Results for films that contain germanium: density of states near the Fermi level and work function

For 9 films that contain germanium, the density of states near the Fermi level and work function were calculated with PBEsol in Quantum ESPRESSO. The results follow.

| crystal | crystal structure | film | DOS within 0.2 eV of the Fermi level (states/eV per atom) | work function (eV) |
|---|---|---|---|---|
| Hf3Ge2(100) | P4/mbm | 3.5 Å | 1.409 | 4.00 |
| TaGe2(0001) | – | 11 Å, Ge at the surface | 0.709 | 4.39 |
| Sr5Si8Ge2(001) | – | 8 Å, Ge at the surface | 0.635 | 3.63 |
| WMoSi2Ge2(100) | C2/m | 16.0 Å | 0.443 | 4.50 |
| PdPtGe2(010) | P2_1/m | 7.3 Å | 0.391 | 4.72 |
| CoNiGe2(010) | Pmc2_1 | 11.7 Å | 0.371 | 4.46 |
| SrNi2Ge2(101) | I4/mmm | 3.8 Å | 0.369 | 4.54 |
| GeSb2Se4(11-20) | R-3m | 9.7 Å | 0.300 | 4.89 |
| SiGe2C(100) | Pmn2_1 | 7.7 Å | 0.285 | 4.69 |

Of all entries, GeSb2Se4(11-20) has the largest work function, at 4.89 eV. Sr5Si8Ge2(001) has the smallest, at 3.63 eV. Where the work function is larger, the density of states near the Fermi level is mostly lower. Compare PdPtGe2(010) and SrNi2Ge2(101). The work function is larger for PdPtGe2(010) (4.72 eV) than for SrNi2Ge2(101) (4.54 eV), while the density of states near the Fermi level is higher for PdPtGe2(010) (0.391 states/eV per atom) than for SrNi2Ge2(101) (0.369 states/eV per atom).